Here we look at 10 films with (010) faces. For each of them the table gives the work function and density of states near the Fermi level, calculated with optB86b-vdW in VASP. The crystal structures were relaxed beforehand with PBE, a different method from the one used for these values.

| crystal | crystal structure | film | work function (eV) | DOS within 0.2 eV of the Fermi level (states/eV per atom) |
|---|---|---|---|---|
| PdSe2(010) | Pa-3 | 9.4 Å | 5.017 | 0.42 |
| TiPtSi2(010) | Pmc2_1 | 13.3 Å | 4.888 | 0.52 |
| Ni2SiGe(010) | P2_1/m | 3.4 Å | 4.670 | 0.63 |
| TiTaSiGe(010) | Cm | 7.1 Å | 4.436 | 0.80 |
| InSb(010) | Pmmn | 12.2 Å | 4.378 | 0.58 |
| GeSn(010) | Fmmm | 10.9 Å | 4.351 | 0.52 |
| HfMo(010) | Cmmm | 14.7 Å | 4.162 | 1.07 |
| Ba5LaAl4Si4(010) | – | 10 Å, La at the surface | 3.171 | 0.73 |
| Ba3Al2Si2(010) | – | 10 Å, Ba at the surface | 2.940 | 0.74 |
| ZrTiN2(010) | Pmmn | 6.7 Å | 2.779 | 0.40 |

Among the crystals in the table, PdSe2(010) has the largest work function (5.017 eV), and ZrTiN2(010) has the smallest work function (2.779 eV). The density of states near the Fermi level and the work function seem to vary independently of each other in this table.